**Calculated density and mean nearest-neighbour distance for crystals of three elements**

Calculated with PET-MAD-S 1.6 in UPET 0.3.1, the density and mean nearest-neighbour distance of 9 crystals of three elements are collected in the table below. Unlike the other columns, the mean atomic mass follows directly from the formula.

| crystal | density (g/cm³) | mean nearest-neighbour distance (Å) | mean atomic mass (u) |
|---|---|---|---|
| Ti2CO2 (I-4m2) | 3.666 | 1.876 | 27.95 |
| TiZnH6 (R-3m) | 3.947 | 1.593 | 14.91 |
| BaHCl (P4/nmm) | 4.139 | 2.849 | 57.93 |
| Al5In3As8 (P3m1) | 4.492 | 2.498 | 67.42 |
| LiZnN (P4/nmm) | 4.705 | 2.139 | 28.78 |
| Si3Sn3N8 (P-6) | 4.989 | 1.818 | 39.46 |
| VInO4 (I4_1/a) | 5.792 | 1.809 | 38.29 |
| PbAs2O6 (P-31m) | 6.551 | 1.921 | 50.34 |
| La2InNi2 (P4/mbm) | 7.396 | 2.795 | 102.01 |

The mean nearest-neighbour distance and the mean atomic mass mostly rise together across the table. Compare Ti2CO2 with VInO4: the mean nearest-neighbour distance is 1.876 Å against 1.809 Å, while the mean atomic mass is 27.95 u against 38.29 u, so Ti2CO2 has the lower mean atomic mass despite the larger mean nearest-neighbour distance. The mean nearest-neighbour distance ranges from 1.593 Å for TiZnH6 to 2.849 Å for BaHCl.